The distance to the site's neighbours, maximum gap near the Fermi level and change in volume per atom given below for 12 point defects in crystals that contain selenium were obtained from PBE+D3(BJ) calculations performed with GPAW.

```json
[
  {"crystal": "Ga2InSe3", "crystal structure": "P3m1", "defect": "I-doped, cell of 36 atoms", "mean distance to neighbours (Å)": 2.84, "max. gap near the Fermi level (eV)": 0.385, "change in volume (%)": 1.831},
  {"crystal": "In2SeS", "crystal structure": "P6_3mc", "defect": "Cd-doped, cell of 32 atoms", "mean distance to neighbours (Å)": 2.66, "max. gap near the Fermi level (eV)": 0.405, "change in volume (%)": -0.392},
  {"crystal": "SnSeS", "crystal structure": "P3m1", "defect": "Br-doped, cell of 27 atoms", "mean distance to neighbours (Å)": 2.89, "max. gap near the Fermi level (eV)": 0.773, "change in volume (%)": 2.235},
  {"crystal": "W3MoSe8", "crystal structure": "P-6m2", "defect": "As-doped, cell of 36 atoms", "mean distance to neighbours (Å)": 2.53, "max. gap near the Fermi level (eV)": 0.478, "change in volume (%)": -0.639},
  {"crystal": "Mo4Se3S5", "crystal structure": "Pm", "defect": "20% Cl", "mean distance to neighbours (Å)": 2.53, "max. gap near the Fermi level (eV)": 0.291, "change in volume (%)": 0.687},
  {"crystal": "WMo3Se8", "crystal structure": "P-6m2", "defect": "Ta-doped, cell of 36 atoms", "mean distance to neighbours (Å)": 2.56, "max. gap near the Fermi level (eV)": 0.578, "change in volume (%)": 0.333},
  {"crystal": "WMoSe3S", "crystal structure": "P3m1", "defect": "Br-doped, cell of 24 atoms", "mean distance to neighbours (Å)": 2.61, "max. gap near the Fermi level (eV)": 0.510, "change in volume (%)": -0.138},
  {"crystal": "SnSe2", "crystal structure": "CdI2 type", "defect": "I-doped, cell of 27 atoms", "mean distance to neighbours (Å)": 3.03, "max. gap near the Fermi level (eV)": 0.260, "change in volume (%)": 2.054},
  {"crystal": "Ga2SeS", "crystal structure": "P-6m2", "defect": "I-doped, cell of 32 atoms", "mean distance to neighbours (Å)": 2.85, "max. gap near the Fermi level (eV)": 0.498, "change in volume (%)": 2.750},
  {"crystal": "Mo2Se3S", "crystal structure": "P3m1", "defect": "Re-doped, cell of 24 atoms", "mean distance to neighbours (Å)": 2.51, "max. gap near the Fermi level (eV)": 0.516, "change in volume (%)": -1.364},
  {"crystal": "GaIn3Te2Se2", "crystal structure": "P3m1", "defect": "12.5% I", "mean distance to neighbours (Å)": 2.98, "max. gap near the Fermi level (eV)": 0.316, "change in volume (%)": 0.708},
  {"crystal": "W2Mo2SeS7", "crystal structure": "P3m1", "defect": "Te-doped, cell of 48 atoms", "mean distance to neighbours (Å)": 2.70, "max. gap near the Fermi level (eV)": 0.556, "change in volume (%)": 1.476}
]
```

The distance to the site's neighbours and the maximum gap near the Fermi level do not appear to be correlated in any obvious way for these crystals. Across the table, the maximum gap near the Fermi level is largest for Br-doped SnSeS (0.773 eV) and smallest for I-doped SnSe2 (0.260 eV). Although the distance to the site's neighbours is nearly identical for Mo4Se3S5 with 20% Cl (2.53 Å) and Re-doped Mo2Se3S (2.51 Å), their maximum gaps near the Fermi level differ markedly, at 0.291 eV and 0.516 eV. A mean maximum gap near the Fermi level of 0.369 eV is found for the 3 crystals that contain indium, and a mean of 0.496 eV for all others.